The table lists volume per atom and maximum zone-centre phonon frequency without LO shift for 15 crystals of three elements, calculated with PBEsol in VASP 6.6.1.

```
crystal,structure,volume per atom (Å³),"max. phonon at Γ, no LO shift (cm⁻¹)"
Zr4CN3,C2/m,12.053,598
SiP2O7,P6_3/m,11.721,1260
NiW2B2,Immm,10.172,651
Ta6GeSn,Pm-3,17.517,198
CdCO3,R-3c,11.490,1389
Zr3HfS8,P-43m,19.925,381
LuScO3,I4/mcm,12.804,948
In2AsP,R-3m,21.465,209
ZrCdO3,R-3,13.188,630
Zn4Ga2O7,P6_3/mmc,11.234,649
BaPdAs,P-6m2,25.258,211
AuIrS2,R-3m,18.887,462
MgPdO2,R-3m,10.330,468
LiPd2Bi,Heusler,16.767,306
HfNbC2,R-3m,11.550,701
```

The largest volume per atom in the table belongs to BaPdAs (25.258 Å³), the smallest to NiW2B2 (10.172 Å³). On the whole, maximum zone-centre phonon frequency without LO shift and volume per atom move in opposite directions here: where the maximum zone-centre phonon frequency without LO shift is higher, the volume per atom is mostly smaller.

A departure from this pattern is seen for LuScO3 and MgPdO2. Their maximum zone-centre phonon frequencies without LO shift are 948 cm⁻¹ and 468 cm⁻¹, so LuScO3 has the higher maximum zone-centre phonon frequency without LO shift, but the volumes per atom are 12.804 Å³ and 10.330 Å³, so the volume per atom of LuScO3 is larger. Likewise, SiP2O7 has the higher maximum zone-centre phonon frequency without LO shift when set against NiW2B2, at 1260 cm⁻¹ versus 651 cm⁻¹, while its volume per atom, at 11.721 Å³, is larger than the 10.172 Å³ of NiW2B2. AuIrS2 and MgPdO2 have nearly the same maximum zone-centre phonon frequency without LO shift (462 cm⁻¹ and 468 cm⁻¹), yet their volumes per atom differ clearly: 18.887 Å³ and 10.330 Å³.